Values of band gaps for 17 crystals that contain selenium. They were calculated in GPAW with local orbitals with LDA. The crystal structures come from an earlier relaxation with r2SCAN+D3(BJ). The mean atomic mass is given for reference. It follows directly from the formula.

```
crystal             mean atomic mass (u)  band gap (eV)
ZrSn2Se3S3 (Cm)                    73.53          0.174
GaSe (P6_3/mmc)                    74.35          0.000
GaSe (P-6m2)                       74.35          0.737
Mo2Se3S (Pmn2_1)                   76.81          0.773
NbReSe2S2 (P-6m2)                  83.53          0.000
WMoSe2S2 (P3m1)                    83.64          0.788
In2SeS (P-3m1)                     85.17          0.407
ZrTiSn3Se10 (Cm)                   85.66          0.000
WSeS (P-3m1)                       98.29          0.757
Bi2Sb2Se3S3 (Cm)                   99.46          0.214
TiPtTe2Se2 (Pm)                   109.35          0.000
Bi4Sb4Te5SeS6 (Pm)                111.61          0.504
TaW3Se8 (Pmm2)                    113.69          0.000
W3MoTe2Se6 (Pmm2)                 114.71          0.839
Bi2As4Te8Se (Cm)                  121.16          0.352
BiSbTeSe2 (R3m)                   123.26          0.407
Pt2TeSe3 (P2/m)                   125.78          0.000
```

Sorting by mean atomic mass does not put the band gap in any clear order. Similar mean atomic mass does not mean similar band gap here. NbReSe2S2 and In2SeS have 83.53 u and 85.17 u, but 0.000 eV and 0.407 eV.